### Band gap, effective hole mass and mean nearest-neighbour distance in a set of crystals of space group Pm

For 6 crystals of space group Pm, the band gap, effective hole mass and mean nearest-neighbour distance were calculated with rev-vdW-DF2 using VASP. The results are collected in the following table.

```
crystal       band gap (eV)  hole mass (mₑ)  mean nearest-neighbour distance (Å)
Ge5Sn3TeSe7           0.541           0.358                                2.649
Ge8TeSe5S2            0.624           0.409                                2.551
W2SeS3                0.971           0.747                                2.436
WMo3Se4S4             0.750           0.924                                2.454
W3MoTe2Se2S4          0.690           1.051                                2.491
W4Te3Se5              0.822           1.184                                2.593
```

The mean nearest-neighbour distance and the band gap show a broad tendency to run in opposite directions. Crystals with a larger mean nearest-neighbour distance mostly have a smaller band gap. A counterexample is provided by W4Te3Se5 and W3MoTe2Se2S4. The former has the larger mean nearest-neighbour distance, 2.593 Å as opposed to 2.491 Å, but the larger band gap, 0.822 eV as opposed to 0.690 eV. Among the entries, W2SeS3 has the largest band gap, at 0.971 eV, and Ge5Sn3TeSe7 has the smallest band gap, at 0.541 eV.